# Table: formation energies of crystals of space group P6_3/mmc

We look at 8 crystals of space group P6_3/mmc. Their formation energies were calculated with PBEsol. The code was Quantum ESPRESSO 7.5. The mean atomic mass does not depend on the method. It follows from the formula.

| crystal | formation energy (eV/atom) | mean atomic mass (u) |
|---|---|---|
| InAu2 | -0.1122 | 169.6 |
| GaInTe3 | -0.0658 | 113.5 |
| LaZnRu2 | -0.1168 | 101.6 |
| ZrRu2 | -0.3635 | 97.8 |
| Rh5B4 | -0.3969 | 62.0 |
| AlWN2 | -0.6868 | 59.7 |
| Ti2SnC | -0.8289 | 56.6 |
| Sc2Al | -0.3595 | 39.0 |

Compare mean atomic mass and formation energy. In most cases, the crystal with the higher mean atomic mass also has the higher formation energy. The tendency does not hold for Rh5B4 and Sc2Al. The mean atomic mass is 62.0 u for Rh5B4 and 39.0 u for Sc2Al. The formation energy is -0.3969 eV/atom for Rh5B4 and -0.3595 eV/atom for Sc2Al, so lower for Rh5B4. GaInTe3 has the highest formation energy, at -0.0658 eV/atom. Ti2SnC has the lowest, at -0.8289 eV/atom.